**Calculated change in volume per atom, substitution energy and distance to the site's neighbours of point defects in crystals that contain oxygen**

The table below lists the change in volume per atom, substitution energy and distance to the site's neighbours of 11 point defects in crystals that contain oxygen, all calculated with MACE-MPA-0 in MACE.

| crystal | crystal structure | defect | change in volume (%) | substitution energy (eV) | mean distance to neighbours (Å) |
|---|---|---|---|---|---|
| YBi2BrO4 | P4/mmm | Se-doped, cell of 32 atoms | −0.71 | 1.85 | 3.689 |
| CsOs2O6 | Fd-3m | Cl-doped, cell of 36 atoms | 2.02 | 0.99 | 2.425 |
| NaCaSiHO4 | P2_1 | Mg-doped, cell of 32 atoms | −1.97 | 0.05 | 2.304 |
| GaInO3 | P6_3/mmc | P-doped, cell of 30 atoms | 3.99 | 5.02 | 2.216 |
| Be5SO4 | R3m | As-doped, cell of 40 atoms | 0.57 | 2.23 | 2.195 |
| MgO2 | Pa-3 | Li-doped, cell of 48 atoms | 0.07 | 2.68 | 2.181 |
| Si3SnO8 | Pmmm | Ag-doped, cell of 36 atoms | 3.64 | 9.89 | 2.049 |
| SnO2 | Pbcn | Ga-doped, cell of 24 atoms | −2.31 | 0.85 | 2.032 |
| TaNbAl2N4O2 | P1 | C-doped, cell of 30 atoms | 0.32 | 2.71 | 1.993 |
| SnSiO4 | P-42_1m | Ge-doped, cell of 24 atoms | −3.06 | −0.07 | 1.944 |
| LuScSi2O7 | C2 | N-doped, cell of 33 atoms | 0.57 | 4.90 | 1.682 |

The change in volume per atom ranges from −3.06 % for Ge-doped SnSiO4 up to 3.99 % for P-doped GaInO3. The substitution energy and the change in volume per atom tend to rise together: where the substitution energy is higher, the change in volume per atom is mostly larger too. The tendency does not hold for every pair. Li-doped MgO2 has the higher substitution energy (2.68 eV against 0.99 eV for Cl-doped CsOs2O6), yet its change in volume per atom of 0.07 % is smaller than that of Cl-doped CsOs2O6, at 2.02 %.

All defects considered here are neutral, with energies given for atoms exchanged with the pure elements.